**Table of minimum direct gaps for crystals of space group Cm that contain sulfur**

This table covers 9 crystals of space group Cm that contain sulfur. It gives their minimum direct gaps, calculated with HSE06. The program was VASP 6.6.1. The crystal structures were relaxed beforehand with a different method, r2SCAN+D3(BJ). Mean atomic mass comes from the chemical formula alone, not from the calculations.

```
crystal     mean atomic mass (u)  minimum direct gap (eV)
Sb4Te3Se2S                   106                      0.4
Hf2TiSe3S3                    82                      1.1
Mo4Se5S3                      73                      2.0
ZrHf2Se4S2                    92                      2.1
SnSeS                         77                      1.5
PtSn2Se5S                     95                      1.8
Sn3Se5S                       87                      1.5
TiSn3SeS7                     59                      1.2
Sc2Te2S                       75                      0.7
```

The minimum direct gap is largest for ZrHf2Se4S2, 2.1 eV, and smallest for Sb4Te3Se2S, 0.4 eV. In this table the minimum direct gap and the mean atomic mass show no clear relation.